**Computed density and formation energy across crystals that contain copper**

Using optB88-vdW in VASP 6.6.1, the density and formation energy were calculated for 8 crystals that contain copper, and the results are tabulated below. Mean atomic masses are given for reference and follow from the formulae.

```
crystal        structure  mean atomic mass (u)  density (g/cm³)  formation energy (eV/atom)
Al3Cu               C2/m                 36.12             3.94                       -0.06
Zr3Cu         Cu3Au type                 84.30             7.04                        0.01
V7Cu              I4/mmm                 52.52             6.65                        0.04
Cu2Rh          CdI2 type                 76.67             9.92                        0.04
Cu2HgGeTe2S2        Fmm2                 89.95             6.00                       -0.20
Hf3Cu         Cu3Au type                149.75            12.91                        0.07
Ti3Cu         Cu3Au type                 51.79             5.56                        0.00
Al2CuRh             P3m1                 55.10             6.34                       -0.22
```

As a tendency, a higher formation energy goes with a higher density. Al3Cu and Al2CuRh run against this: Al3Cu has the higher formation energy (-0.06 eV/atom against -0.22 eV/atom), yet its density is lower, 3.94 g/cm³ against 6.34 g/cm³.